Consider the 13 crystals that contain carbon in the table below, whose density of states near the Fermi level and mean nearest-neighbour distance have been obtained from optB88-vdW calculations run in VASP.

| crystal | structure | DOS within 0.2 eV of the Fermi level (states/eV per atom) | mean nearest-neighbour distance (Å) |
|---|---|---|---|
| SiGe2C | P-4m2 | 0.06 | 2.181 |
| HfTiC2 | R-3m | 0.15 | 2.233 |
| Si5Ge2C3 | P3m1 | 0.22 | 2.113 |
| Hf2CN | R-3m | 0.23 | 2.291 |
| SiC | P3m1 | 0.25 | 1.814 |
| MoSi2C3 | P3m1 | 0.25 | 1.918 |
| TiNbAlC | P-6m2 | 0.35 | 2.324 |
| TaC | zinc blende | 0.37 | 2.094 |
| WC | P6_3mc | 0.45 | 2.009 |
| W2C | CdI2 type | 0.49 | 2.137 |
| HfAlC2 | R-3m | 0.54 | 2.233 |
| Se2C | CdI2 type | 0.66 | 2.285 |
| Cu3TeC | Pmmm | 0.69 | 2.128 |

In this set of crystals, knowing the mean nearest-neighbour distance tells us little about the density of states near the Fermi level. A similar mean nearest-neighbour distance does not guarantee a similar density of states near the Fermi level. For Si5Ge2C3 and Cu3TeC the mean nearest-neighbour distance is 2.113 Å and 2.128 Å, but the density of states near the Fermi level is 0.22 states/eV per atom and 0.69 states/eV per atom.